### Results for crystals of two elements: volume per atom and density

Listed below are 17 crystals of two elements together with their volume per atom and density. Each value comes from a calculation with MACE-MPA-0 in MACE 0.3.16.

```
crystal,volume per atom (Å³),density (g/cm³)
TlSe (P6_3/mmc),35.1,6.7
InPb (I-4m2),30.8,8.7
Hg2Sn (antifluorite),29.6,9.7
HgTe (rock salt),29.5,9.2
Zr2Rh (I4/mcm),20.2,7.8
MgZn (Pmma),17.9,4.2
AgMo (Pmma),16.6,10.2
TiAl5 (P-62m),16.2,3.1
Al9Ni (P-6m2),15.7,3.2
CuRh (R-3m),13.3,10.4
Cu5Ag (P4/mmm),13.1,9.0
Nb4C3 (R-3m),12.6,7.7
TaNi3 (Pmmn),12.4,12.0
FeCo (Cmme),11.6,8.2
CoNi5 (C2/m),10.9,8.9
GeB4 (Cm),9.8,3.9
CrB (Cmcm),8.2,6.3
```

The volume per atom does not follow the density in any clear way across this set. For reference, density equals mean atomic mass over volume per atom. When mass is given in u and volume in Å³, the factor 1.6605 converts the ratio to g/cm³. Of the crystals in the table, TlSe has the largest volume per atom, at 35.1 Å³, and CrB has the smallest, at 8.2 Å³.